### Formation energy and band gap of crystals of three elements

This entry collects the formation energy and band gap of 10 crystals of three elements. All values come from vdW-DF3-opt1 calculations run in Quantum ESPRESSO.

| crystal | structure | formation energy (eV/atom) | band gap (eV) |
|---|---|---|---|
| MgZrN2 | P3m1 | -1.5325 | 2.21 |
| ZrZnN2 | P3m1 | -1.1216 | 2.07 |
| PTeI | P3m1 | -0.1347 | 0.77 |
| AgGaS2 | P3m1 | -0.4784 | 0.68 |
| CdSn4S5 | I4 | -0.5870 | 0.22 |
| W4Si3Ge5 | Imm2 | -0.0847 | 0.00 |
| In2Ge2Te5 | P-3m1 | -0.1900 | 0.00 |
| TaNb2Ge6 | C222 | -0.3440 | 0.00 |
| ZrTaV4 | F-43m | -0.0078 | 0.00 |
| Mo3Si4Ge2 | C2 | -0.3216 | 0.00 |

- Taking only the 3 crystals that contain zirconium, the band gap averages 1.43 eV, whereas the others average 0.24 eV.
- There is a broad tendency for the formation energy to move opposite to the band gap, so that a larger band gap mostly comes with a lower formation energy.
- Among the crystals that break the pattern are PTeI and TaNb2Ge6, where a larger band gap for PTeI (0.77 eV against 0.00 eV) goes with a higher formation energy (-0.1347 eV/atom against -0.3440 eV/atom).